### Computed minimum direct gap, ionisation energy and mean nearest-neighbour distance of films that contain antimony

For each of 16 films that contain antimony, the minimum direct gap, ionisation energy and mean nearest-neighbour distance were calculated with PBEsol in VASP and entered in the table below.

<table>
<tr><th>crystal</th><th>crystal structure</th><th>film</th><th>minimum direct gap (eV)</th><th>ionisation energy (eV)</th><th>mean nearest-neighbour distance (Å)</th></tr>
<tr><td>CaCuSb(11-20)</td><td>P6_3/mmc</td><td>6.6 Å</td><td>0.4</td><td>4.172</td><td>2.6856</td></tr>
<tr><td>GaInSbAs(11-20)</td><td>R3m</td><td>6.5 Å</td><td>0.5</td><td>4.800</td><td>2.5726</td></tr>
<tr><td>LaZnSbO(100)</td><td>–</td><td>8 Å, Sb at the surface</td><td>0.5</td><td>2.997</td><td>2.4440</td></tr>
<tr><td>BiSbTe2Se(010)</td><td>Cm</td><td>8.5 Å</td><td>0.5</td><td>4.736</td><td>2.7723</td></tr>
<tr><td>Mg4AlSb(11-20)</td><td>R-3m</td><td>4.7 Å</td><td>0.6</td><td>3.692</td><td>2.7632</td></tr>
<tr><td>ZnSb(010)</td><td>Pbca</td><td>11.5 Å</td><td>0.7</td><td>4.391</td><td>2.5989</td></tr>
<tr><td>GaBSb2(11-20)</td><td>P3m1</td><td>7.9 Å</td><td>0.7</td><td>4.601</td><td>2.3463</td></tr>
<tr><td>Al2GaSb3(010)</td><td>Imm2</td><td>13.1 Å</td><td>1.1</td><td>4.721</td><td>2.6592</td></tr>
<tr><td>GaIn4Sb5(100)</td><td>Imm2</td><td>4.6 Å</td><td>1.2</td><td>4.817</td><td>2.7195</td></tr>
<tr><td>AlSb(11-20)</td><td>wurtzite</td><td>10.9 Å</td><td>1.3</td><td>5.006</td><td>2.6506</td></tr>
<tr><td>InSb(11-20)</td><td>wurtzite</td><td>4.6 Å</td><td>1.3</td><td>5.012</td><td>2.7765</td></tr>
<tr><td>In5Sb3As2(11-20)</td><td>R3m</td><td>4.5 Å</td><td>1.4</td><td>4.921</td><td>2.6901</td></tr>
<tr><td>In3Sb2As(11-20)</td><td>P3m1</td><td>4.5 Å</td><td>1.4</td><td>4.912</td><td>2.6925</td></tr>
<tr><td>Al4GaSb5(11-20)</td><td>R3m</td><td>4.4 Å</td><td>1.4</td><td>5.087</td><td>2.6195</td></tr>
<tr><td>AlIn4Sb3As2(010)</td><td>Cm</td><td>4.5 Å</td><td>1.4</td><td>5.008</td><td>2.5996</td></tr>
<tr><td>Sb2TeSeS(010)</td><td>P2_1/m</td><td>4.1 Å</td><td>1.7</td><td>5.271</td><td>2.5503</td></tr>
</table>

InSb(11-20) shows the largest mean nearest-neighbour distance in the table (2.7765 Å), GaBSb2(11-20) the smallest (2.3463 Å). Ordering the crystals by mean nearest-neighbour distance does not bring the ionisation energy into any recognisable order. For Mg4AlSb(11-20) and InSb(11-20) the mean nearest-neighbour distance is nearly equal (2.7632 Å, 2.7765 Å), while the ionisation energy differs markedly (3.692 eV, 5.012 eV).